# Point defects in crystals that contain gallium: maximum shift of a host atom and outward shift of the neighbours

This report covers 11 point defects in crystals that contain gallium. Their maximum shift of a host atom and outward shift of the neighbours were obtained from MACE-MPA-0+D3(BJ) calculations carried out with MACE 0.3.16.

| crystal | crystal structure | defect | max. shift of a host atom (Å) | mean outward shift of neighbours (Å) |
|---|---|---|---|---|
| Ga2AsP | P-4m2 | As vacancy, +1% biaxial strain in the (001) plane, cell of 31 atoms | 0.443 | -0.4 |
| GaAlAs2 | P-4m2 | As vacancy, cell of 31 atoms | 0.455 | -0.4 |
| Ga5As4P | R3m | Ga vacancy (site 4 of 5), cell of 29 atoms | 0.316 | -0.3 |
| YGaIn2N4 | Cm | Ga-on-Y antisite, cell of 32 atoms | 0.254 | -0.2 |
| Mg2Al3GaO8 | Cm | O vacancy (site 7 of 8), cell of 27 atoms | 0.301 | -0.2 |
| AlGaO3 | R32 | Al-on-Ga antisite, cell of 40 atoms | 0.070 | -0.1 |
| Ga2SeS | P-6m2 | S-on-Se antisite, cell of 32 atoms | 0.038 | 0.0 |
| AlGaCu2Se4 | I-4 | Ga-on-Al antisite, cell of 40 atoms | 0.029 | 0.0 |
| Ga4TeSe2S | P3m1 | Te-on-S antisite, cell of 32 atoms | 0.101 | 0.1 |
| GaIn3As2P2 | Pmm2 | In-on-P antisite (next to 2 Ga and 2 In), cell of 32 atoms | 0.240 | 0.2 |
| GaSe | P6_3/mmc | Ga-on-Se antisite, cell of 32 atoms | 0.239 | 0.2 |

Averaged over the 4 crystals that contain selenium, the outward shift of the neighbours is 0.1 Å. For the remaining crystals the average is -0.2 Å. If you compare two crystals from the table, the one with the larger maximum shift of a host atom usually has the smaller outward shift of the neighbours. The tendency does not hold for the In-on-P antisite in GaIn3As2P2 and the Al-on-Ga antisite in AlGaO3. The maximum shift of a host atom of the In-on-P antisite in GaIn3As2P2 is larger, 0.240 Å compared with 0.070 Å, but its outward shift of the neighbours, 0.2 Å, is larger than that of the Al-on-Ga antisite in AlGaO3, -0.1 Å.